# Data set: density and net spin moment per atom of crystals that contain strontium

What follows is a table of density and net spin moment per atom for 6 crystals that contain strontium, computed with the unnamed code at the r2SCAN+rVV10 level.

```
crystal	density (g/cm³)	net moment per atom (μB)
SrCoF6 (R-3m)	4.372	0.625
Sr2FeO3 (Immm)	5.229	0.664
Sr4MnCuO6 (C2/m)	5.418	0.333
BaSrCu6O8 (Immm)	5.517	0.125
BaSrCo4O6 (C2/m)	5.616	0.334
Sr2CuTeO6 (I4/m)	6.188	0.100
```

Among the crystals listed, the highest density belongs to Sr2CuTeO6 (6.188 g/cm³) and the lowest density to SrCoF6 (4.372 g/cm³). Looking at the net spin moment per atom and the density side by side, one tends to fall as the other rises: a larger net spin moment per atom mostly comes with a lower density. One departure from this trend is Sr2FeO3: its net spin moment per atom of 0.664 μB is larger than that of SrCoF6 (0.625 μB), yet its density, 5.229 g/cm³, is higher than the 4.372 g/cm³ of SrCoF6. The mean density is 5.708 g/cm³ among the 3 crystals that contain copper and 5.072 g/cm³ among the rest.